I calculated the substitution energy and density of states near the Fermi level for 17 point defects in crystals that contain titanium with PBE+D3(BJ), using GPAW, and list the results below.

| crystal | crystal structure | defect | substitution energy (eV) | DOS within 0.4 eV of the Fermi level (states/eV per atom) |
|---|---|---|---|---|
| TiPtTe3S | Pm | Bi-doped, cell of 24 atoms | 0.238 | 0.29 |
| ZrTiSe4 | P2/m | La-doped, +2.4% biaxial strain in the (100) plane, cell of 24 atoms | 0.272 | 0.23 |
| TiWTe2S2 | P-6m2 | Sb-doped, cell of 24 atoms | 0.331 | 0.45 |
| TiNbSn2S8 | P3m1 | In-doped, cell of 36 atoms | 0.652 | 0.37 |
| HfTiSn2S8 | Cm | Bi-doped, cell of 24 atoms | 0.851 | 0.18 |
| TiSe2 | CdI2 type | Nb-doped, −3.6% biaxial strain in the (0001) plane, cell of 27 atoms | 0.869 | 0.38 |
| TiMoTe2S2 | P-6m2 | Sb-doped, cell of 24 atoms | 0.911 | 0.61 |
| TiVS4 | P-3m1 | Al-doped, −2.4% biaxial strain in the (0001) plane, cell of 24 atoms | 0.953 | 0.39 |
| TiTe2 | CdI2 type | Sb-doped, cell of 27 atoms | 0.964 | 0.50 |
| TiSnSe4 | P-3m1 | Nb-doped, +1% biaxial strain in the (0001) plane, cell of 24 atoms | 1.006 | 0.33 |
| ZrTiTe2Se2 | Pm | P-doped, cell of 24 atoms | 1.193 | 0.34 |
| TiMoSe4 | P-6m2 | As-doped, cell of 24 atoms | 1.389 | 0.45 |
| TiMoSe3S | P3m1 | Sb-doped, cell of 24 atoms | 1.452 | 0.33 |
| TiMoS4 | P-6m2 | P-doped, cell of 24 atoms | 1.711 | 0.37 |
| TiMoSeS3 | P3m1 | Sb-doped, cell of 24 atoms | 2.105 | 0.35 |
| HfTiSe2S2 | Pm | P-doped, cell of 24 atoms | 2.221 | 0.22 |
| TiNbMo2S8 | P3m1 | Sb-doped, cell of 36 atoms | 4.548 | 0.41 |

The density of states near the Fermi level and the substitution energy do not follow each other in any clear way here. Of all entries, Sb-doped TiMoTe2S2 shows the highest density of states near the Fermi level (0.61 states/eV per atom) and Bi-doped HfTiSn2S8 the lowest (0.18 states/eV per atom). The 5 crystals that contain tellurium have a mean density of states near the Fermi level of 0.44 states/eV per atom, against 0.33 states/eV per atom for the others. The energies below are for neutral defects, taking the pure elements as the source and sink of the exchanged atoms.